Calculated band gaps for crystals of space group C2/m that contain cadmium

For 9 crystals of space group C2/m that contain cadmium, we calculated the band gaps with PBE in FLEUR, and the results are gathered in the table below. All structures had first been relaxed with PBEsol, and the calculations were then done on those structures. The mean atomic mass is simply worked out from the formula, so it is not a result of the calculations.

```
crystal     band gap (eV)  mean atomic mass (u)
Cd2Au3                0.0                 163.1
CdPd2Pt               0.0                 130.1
MgCd2                 0.0                  83.0
Mg2ZnCdSe4            0.5                  67.8
MgCd6O7               0.0                  57.9
VInCd2O6              1.2                  48.7
Mg2ZnCdO4             1.9                  36.3
Mg5Cd2O7              1.7                  32.7
Mg3CdF8               5.4                  28.1
```

Crystals with a larger band gap mostly have a lower mean atomic mass, although this is a tendency rather than a strict rule. Not every pair follows this. Although Mg2ZnCdSe4 has a larger band gap than MgCd6O7 (0.5 eV against 0.0 eV), its mean atomic mass is higher (67.8 u against 57.9 u).